The table lists net spin moments per atom for 16 crystals that contain oxygen, calculated with HISS in the unnamed code. Geometries come from a prior relaxation with r2SCAN. Mean atomic masses follow from the formulas, not from the calculations.

```
crystal     structure  mean atomic mass (u)  net moment per atom (μB)
BaSrFe6O8        Immm                    43                     1.500
SrLuFe2O5      P4/mmm                    50                     1.000
SrYFe2O5       P4/mmm                    41                     1.000
SrLaFe2O5      P4/mmm                    46                     1.000
Ba2SrFe3O9      P-3m1                    45                     0.800
MnPbO2           Cmcm                    74                     0.754
BaSrCo6O8        Immm                    44                     0.625
FePbO2           Cmcm                    74                     0.500
VWO4           Pmn2_1                    50                     0.357
Sr3Ru2O7       I4/mmm                    48                     0.333
VO2              Pnma                    28                     0.333
Ba3IrO6          C2/m                    70                     0.300
Cu4O3        I4_1/amd                    43                     0.286
VWO4           P2_1/m                    50                     0.226
NiAsO4         I4_1md                    33                     0.167
InMoO4           Cmmm                    46                     0.167
```

These entries show no clear dependence of the net spin moment per atom on the mean atomic mass.